## Computed gap between filled and empty levels and maximum shift of a host atom for a set of point defects in crystals that contain aluminium

Listed below are the gap between filled and empty levels and maximum shift of a host atom of 11 point defects in crystals that contain aluminium, as obtained from calculations at the PBEsol level with VASP.

```
crystal      crystal structure                                             defect  gap between filled and empty levels (eV)  max. shift of a host atom (Å)
Al3InSb4                  Amm2                Al-on-In antisite, cell of 32 atoms                                       0.9                            0.1
AlGaO3                     R32                   H interstitial, cell of 41 atoms                                       0.0                            0.2
AlBN2                     P3m1                   H interstitial, cell of 37 atoms                                       0.0                            1.4
Al2AsP                     R3m                       As vacancy, cell of 27 atoms                                       0.0                            0.4
AlGa7As6P2                  R3  Al-on-Ga antisite (site 2 of 3), cell of 32 atoms                                       0.0                            0.0
AlInBN3                     Cm  Al-on-In antisite (site 2 of 2), cell of 36 atoms                                       1.0                            0.2
MgAlInO4                   R3m                Al-on-In antisite, cell of 28 atoms                                       2.5                            0.2
Al2In3As2P3                 Cm   P-on-In antisite (site 2 of 3), cell of 30 atoms                                       0.4                            0.1
Al3Ga2In2P7              I-4m2                In-on-Ga antisite, cell of 28 atoms                                       1.5                            0.1
Al10Sb5As4P                 P1   P-on-As antisite (site 4 of 4), cell of 40 atoms                                       0.9                            0.1
Sc2AlInN4                 P2/m                Sc-on-In antisite, cell of 32 atoms                                       1.1                            0.1
```

Taking separately the 6 crystals that contain indium, one finds a mean gap between filled and empty levels of 1.2 eV for them and of 0.2 eV for the rest. No consistent tendency in the maximum shift of a host atom can be read from the gap between filled and empty levels for this set of crystals.